Listed here are 11 films with (010) faces together with their mean nearest-neighbour distance and density of states near the Fermi level, each value having been calculated at the PBEsol level in Quantum ESPRESSO.

\begin{tabular}{lrrrr}
\hline
crystal & crystal structure & film & mean nearest-neighbour distance (Å) & DOS within 0.2 eV of the Fermi level (states/eV per atom) \\
\hline
CuAg2Sn(010) & P2\_1/m & 9.1 Å & 2.72 & 0.3 \\
NiPdGe2(010) & Pmc2\_1 & 12.0 Å & 2.40 & 0.5 \\
TaNbP2(010) & Pmm2 & 11.6 Å & 2.47 & 0.5 \\
TiNbO4(010) & Pnc2 & 4.7 Å & 1.84 & 0.6 \\
YAl3Ni(010) & Pnma & 8.0 Å & 2.50 & 0.6 \\
TiSi(010) & Pnma & 5.4 Å & 2.43 & 0.6 \\
TiMo3CN(010) & Imm2 & 8.5 Å & 2.05 & 0.7 \\
NbIrSi(010) & Pnma & 7.6 Å & 2.45 & 0.8 \\
Pt3Ge(010) & C2/m & 3.9 Å & 2.40 & 0.8 \\
FeCo(010) & Cmmm & 4.0 Å & 2.36 & 0.8 \\
TiTa(010) & Cmmm & 6.9 Å & 2.72 & 1.7 \\
\hline
\end{tabular}

Knowing the mean nearest-neighbour distance of a crystal in the table gives little indication of its density of states near the Fermi level.